Point defects in crystals that contain strontium and their change in volume per atom and distance to the site's neighbours

We calculated the change in volume per atom and distance to the site's neighbours of 13 point defects in crystals that contain strontium with PET-OMat-S+D3(BJ), using UPET 0.3.1, and the results are collected in the table.

```json
[
  {"crystal": "Ba3SrH6Se12N2", "crystal structure": "P-6", "defect": "S-doped, cell of 24 atoms", "change in volume (%)": -0.588, "mean distance to neighbours (Å)": 1.651},
  {"crystal": "BaSrTi2O6", "crystal structure": "P4mm", "defect": "8.33% N", "change in volume (%)": 0.379, "mean distance to neighbours (Å)": 1.915},
  {"crystal": "SrTiO3", "crystal structure": "cubic perovskite", "defect": "25% V", "change in volume (%)": -0.652, "mean distance to neighbours (Å)": 1.945},
  {"crystal": "Sr2GeO4", "crystal structure": "Ama2", "defect": "F-doped, cell of 42 atoms", "change in volume (%)": -0.089, "mean distance to neighbours (Å)": 1.962},
  {"crystal": "Sr2NbAlO6", "crystal structure": "Fm-3m", "defect": "Pb-doped, cell of 40 atoms", "change in volume (%)": 4.353, "mean distance to neighbours (Å)": 2.124},
  {"crystal": "SrSi2", "crystal structure": "P4_332", "defect": "Al-doped, cell of 24 atoms", "change in volume (%)": 0.983, "mean distance to neighbours (Å)": 2.434},
  {"crystal": "BaSr3F8", "crystal structure": "Pm-3m", "defect": "La-doped, cell of 24 atoms", "change in volume (%)": 1.424, "mean distance to neighbours (Å)": 2.488},
  {"crystal": "BaSrF4", "crystal structure": "R-3m", "defect": "K-doped, cell of 24 atoms", "change in volume (%)": 0.120, "mean distance to neighbours (Å)": 2.744},
  {"crystal": "Sr3SiO", "crystal structure": "Pnma", "defect": "12.5% P", "change in volume (%)": 4.409, "mean distance to neighbours (Å)": 2.797},
  {"crystal": "BaSrO2", "crystal structure": "P-6m2", "defect": "P-doped, cell of 36 atoms", "change in volume (%)": 3.737, "mean distance to neighbours (Å)": 2.901},
  {"crystal": "SrS3", "crystal structure": "Aea2", "defect": "12.5% Lu", "change in volume (%)": -2.679, "mean distance to neighbours (Å)": 3.003},
  {"crystal": "SrSe", "crystal structure": "rock salt", "defect": "Cl-doped, cell of 32 atoms", "change in volume (%)": -0.574, "mean distance to neighbours (Å)": 3.164},
  {"crystal": "Sr", "crystal structure": "fcc", "defect": "Ca-doped, cell of 27 atoms", "change in volume (%)": -0.943, "mean distance to neighbours (Å)": 4.150}
]
```

Of all the crystals listed, Ca-doped Sr has the largest distance to the site's neighbours (4.150 Å) and S-doped Ba3SrH6Se12N2 the smallest (1.651 Å). The change in volume per atom and the distance to the site's neighbours do not appear to be connected in any evident way here.